For 6 point defects in crystals that contain magnesium, the distance to the site's neighbours, change in volume per atom, maximum gap near the Fermi level and maximum atomic spin moment given below were calculated with PBEsol using VASP 6.6.1.

<table>
<tr><th>crystal</th><th>crystal structure</th><th>defect</th><th>mean distance to neighbours (Å)</th><th>change in volume (%)</th><th>max. gap near the Fermi level (eV)</th><th>max. spin moment of an atom (μB)</th></tr>
<tr><td>Mg3ZnGe2O8</td><td>R-3m</td><td>In-doped, cell of 28 atoms</td><td>2.0278</td><td>3.7</td><td>2.0</td><td>0.2</td></tr>
<tr><td>MgSnO3</td><td>R32</td><td>25% Ga</td><td>2.0288</td><td>-2.4</td><td>2.5</td><td>0.2</td></tr>
<tr><td>MgCdS2</td><td>R3m</td><td>As-doped, cell of 28 atoms</td><td>2.6042</td><td>1.2</td><td>1.2</td><td>0.3</td></tr>
<tr><td>MgGaInO4</td><td>R3m</td><td>6.25% N</td><td>2.1639</td><td>0.7</td><td>1.3</td><td>0.4</td></tr>
<tr><td>MgZnO2</td><td>R-3m</td><td>25% Au, −1.5% biaxial strain in the (0001) plane</td><td>2.2802</td><td>4.5</td><td>0.2</td><td>0.5</td></tr>
<tr><td>MgMnO3</td><td>R-3</td><td>Ga-doped, cell of 40 atoms</td><td>2.0338</td><td>-0.1</td><td>1.6</td><td>2.8</td></tr>
</table>

Of all entries, the largest maximum gap near the Fermi level belongs to MgSnO3 with 25% Ga (2.5 eV) and the smallest maximum gap near the Fermi level to MgZnO2 with 25% Au (0.2 eV). On the whole, the maximum gap near the Fermi level falls as the distance to the site's neighbours rises, though the trend admits exceptions. MgSnO3 with 25% Ga has a larger distance to the site's neighbours than In-doped Mg3ZnGe2O8 (2.0288 Å against 2.0278 Å), yet its maximum gap near the Fermi level is larger, at 2.5 eV against 2.0 eV.